Computed outward shift of the neighbours and maximum shift of a host atom across palladium vacancies

The table below lists the outward shift of the neighbours and maximum shift of a host atom of 11 palladium vacancies. All values were calculated with EAM in LAMMPS.

| crystal | crystal structure | defect | mean outward shift of neighbours (Å) | max. shift of a host atom (Å) |
|---|---|---|---|---|
| Pd | I4/mmm | Pd vacancy, +1% biaxial strain in the (001) plane, cell of 26 atoms | -0.017 | 0.020 |
| Pd4Pt | R-3m | Pd vacancy (next to 12 Pd), cell of 34 atoms | -0.038 | 0.048 |
| FeNi4Pd2Pt | P4mm | Pd vacancy, cell of 31 atoms | -0.058 | 0.141 |
| PdPt2 | I4/mmm | Pd vacancy, cell of 26 atoms | -0.041 | 0.063 |
| Fe4CoNi2Pd | Amm2 | Pd vacancy, cell of 31 atoms | -0.058 | 0.069 |
| Cu2AgPd | P4/mmm | Pd vacancy, cell of 31 atoms | -0.043 | 0.072 |
| Pd2Pt | P-3m1 | Pd vacancy (next to 6 Pd and 6 Pt), cell of 23 atoms | -0.038 | 0.077 |
| PdPt | R-3m | Pd vacancy, cell of 31 atoms | -0.052 | 0.059 |
| CoNi9Pd2 | P4/mmm | Pd vacancy, cell of 47 atoms | -0.069 | 0.079 |
| Au2Pd | I4/mmm | Pd vacancy, cell of 26 atoms | -0.020 | 0.031 |
| AuPd | R-3m | Pd vacancy, cell of 31 atoms | -0.031 | 0.038 |

Crystals with a larger maximum shift of a host atom tend to have a smaller outward shift of the neighbours, though the trend has exceptions. Compare the Pd vacancy in Pd2Pt with the Pd vacancy in PdPt. The maximum shift of a host atom is 0.077 Å for the Pd vacancy in Pd2Pt and 0.059 Å for the Pd vacancy in PdPt, so the Pd vacancy in Pd2Pt has the larger maximum shift of a host atom. Even so, its outward shift of the neighbours is larger: -0.038 Å against -0.052 Å. The maximum shift of a host atom spans a range from 0.020 Å for the Pd vacancy in Pd up to 0.141 Å for the Pd vacancy in FeNi4Pd2Pt, which mark the smallest and largest values in the set.